**Minimum direct gap and mean nearest-neighbour distance of single layers that contain selenium**

For 14 single layers that contain selenium, the minimum direct gap and mean nearest-neighbour distance were calculated with r2SCAN in GPAW 26.7.0 and are given in the table.

| crystal | minimum direct gap (eV) | mean nearest-neighbour distance (Å) |
|---|---|---|
| BeSiSeC | 2.218 | 1.94 |
| Pt2SnTe3SeS2 | 1.480 | 2.53 |
| Pt2SnSe6 | 1.577 | 2.53 |
| Hf3SeS5 | 2.110 | 2.56 |
| ZrSn2Se3S3 | 1.232 | 2.59 |
| In4TeSe2S | 1.762 | 2.63 |
| WMoTe3Se | 1.228 | 2.63 |
| In6Te3SeS2 | 1.878 | 2.65 |
| GeSnTeSe | 1.382 | 2.68 |
| SnSe2 | 1.464 | 2.71 |
| GaSbTeSe2 | 1.059 | 2.73 |
| GeBi2Se4 | 0.605 | 2.82 |
| GeSnBi4Se8 | 0.487 | 2.83 |
| Sc2Te2Se | 1.395 | 2.83 |

Crystals with a larger mean nearest-neighbour distance tend to have a smaller minimum direct gap. SnSe2 does not follow this tendency. Compared with WMoTe3Se, it has the larger mean nearest-neighbour distance (2.71 Å against 2.63 Å), but the larger minimum direct gap (1.464 eV against 1.228 eV). The mean nearest-neighbour distance of GeBi2Se4 (2.82 Å) is close to that of Sc2Te2Se (2.83 Å), while the minimum direct gap differs markedly: 0.605 eV against 1.395 eV.